## Ionisation energy and minimum direct gap for a set of films that contain silicon

Calculations with LDA in VASP 6.6.1 provided the ionisation energy and minimum direct gap of the 17 films that contain silicon in the table.

| crystal | crystal structure | film | ionisation energy (eV) | minimum direct gap (eV) |
|---|---|---|---|---|
| HfSiC2(11-20) | P3m1 | 8.3 Å | 4.1 | 1.3 |
| SiPbO4(100) | Pmn2_1 | 6.0 Å | 7.8 | 0.4 |
| SiSn(0001) | R-3m | 13.7 Å, H-capped | 4.7 | 0.5 |
| SiC(10-10) | wurtzite | 13.3 Å, H-capped | 5.1 | 2.9 |
| SiGe3(11-20) | R3m | 12.0 Å, H-capped | 4.5 | 0.8 |
| Si3H(0001) | – | 10 Å, H-capped, H at the surface | 4.7 | 1.3 |
| SiGe2Sn(11-20) | P3m1 | 8.2 Å, H-capped | 4.8 | 1.4 |
| Ag2HgSiTe4(100) | I-42m | 12.4 Å | 5.6 | 1.0 |
| Mg4SiGe(101) | P4/mmm | 3.6 Å | 3.7 | 0.7 |
| Si3Ge(100) | C2/m | 6.3 Å, H-capped | 4.9 | 1.3 |
| MgSiO3(10-11) | R-3 | 3.9 Å | 5.6 | 2.9 |
| Si3F(0001) | – | 10 Å, H-capped, F at the surface | 6.6 | 0.9 |
| TiSiO4(010) | Cmmm | 12.5 Å | 8.0 | 1.0 |
| SiGeN2O(100) | P2_1 | 9.5 Å | 7.0 | 3.1 |
| Si2Ge3Sn(010) | Imm2 | 18.0 Å, H-capped | 4.2 | 0.4 |
| Si3N4(0001) | – | 7 Å, N at the surface | 6.0 | 1.9 |
| ZnSiN2(11-20) | R3m | 9.1 Å | 5.6 | 1.2 |

Of the crystals in the table, TiSiO4(010) has the highest ionisation energy (8.0 eV) and Mg4SiGe(101) the lowest ionisation energy (3.7 eV). The minimum direct gap and the ionisation energy show no systematic relation here. A mean ionisation energy of 7.1 eV is found for the 4 crystals that contain oxygen, and one of 5.0 eV for the rest.